The c-axis phonon-limited hole mobility at 300 K, minimum direct gap and mean nearest-neighbour distance of crystals of space group P3m1

Calculations with r2SCAN in VASP gave the c-axis phonon-limited hole mobility at 300 K, minimum direct gap and mean nearest-neighbour distance of 6 crystals of space group P3m1, which are collected in the table below. For the mobility, the bands were fitted to HSE06 in VASP, and the electron–phonon couplings come from a GGA in Quantum ESPRESSO.

| crystal | c-axis phonon-limited hole mobility at 300 K (cm²/(V s)) | minimum direct gap (eV) | mean nearest-neighbour distance (Å) |
|---|---|---|---|
| Zn3Se2S | 24 | 1.948 | 2.390 |
| YAgS2 | 25 | 2.692 | 2.565 |
| ZrZnN2 | 53 | 3.102 | 2.038 |
| GaSiCN | 54 | 3.323 | 1.854 |
| In3AsP2 | 70 | 0.614 | 2.570 |
| Ga3AsP2 | 122 | 1.691 | 2.373 |

On the whole, where the mean nearest-neighbour distance was larger, the minimum direct gap was smaller. This tendency did not hold for YAgS2 and Ga3AsP2. Although YAgS2 had the larger mean nearest-neighbour distance (2.565 Å against 2.373 Å), its minimum direct gap of 2.692 eV was larger than the 1.691 eV of Ga3AsP2. Of the crystals in the table, GaSiCN had the largest minimum direct gap, at 3.323 eV, and In3AsP2 the smallest, at 0.614 eV.